For 11 point defects in crystals that contain niobium we computed the maximum atomic spin moment and maximum gap near the Fermi level at the HSE06 level in VASP. The results are given in the following table. For the structures, we relied on a prior relaxation with PBEsol.

| crystal | crystal structure | defect | max. spin moment of an atom (μB) | max. gap near the Fermi level (eV) |
|---|---|---|---|---|
| Li2TaNbO6 | R3 | Zr-doped, cell of 40 atoms | 0.1 | 4.6 |
| Li2NbSbO6 | R-3 | Li vacancy, cell of 39 atoms | 0.2 | 3.9 |
| LuNbSi2O8 | I-4m2 | Ga-doped, cell of 36 atoms | 0.2 | 3.5 |
| LiNbO3 | R3c | Ti-doped, cell of 40 atoms | 0.2 | 4.2 |
| Y2TaNbO8 | C2 | Ba-doped, cell of 24 atoms | 0.3 | 4.2 |
| ScNbSi2O8 | I-4m2 | Nb-on-Si antisite (site 2 of 2), cell of 36 atoms | 0.3 | 4.0 |
| La2TaNbO8 | C2 | N-doped, cell of 24 atoms | 0.5 | 2.5 |
| NbPS4 | I-4 | Mo-doped, cell of 48 atoms | 0.8 | 0.6 |
| Li2NbCo3O8 | P6_3mc | Ni-doped, cell of 28 atoms | 0.9 | 1.6 |
| YScNb2O8 | P2 | Nb vacancy (4-fold site), cell of 23 atoms | 0.9 | 1.8 |
| NbPO5 | P4/nmm | O vacancy (next to 1 Nb), cell of 27 atoms | 1.3 | 3.4 |

For the maximum gap near the Fermi level, the range runs from 0.6 eV for Mo-doped NbPS4 up to 4.6 eV for Zr-doped Li2TaNbO6. Crystals with a larger maximum atomic spin moment tend to have a smaller maximum gap near the Fermi level, though not in every case. One exception is the O vacancy in NbPO5 compared with Mo-doped NbPS4: the O vacancy in NbPO5 has the larger maximum atomic spin moment of the two (1.3 μB against 0.8 μB), yet its maximum gap near the Fermi level is larger (3.4 eV against 0.6 eV).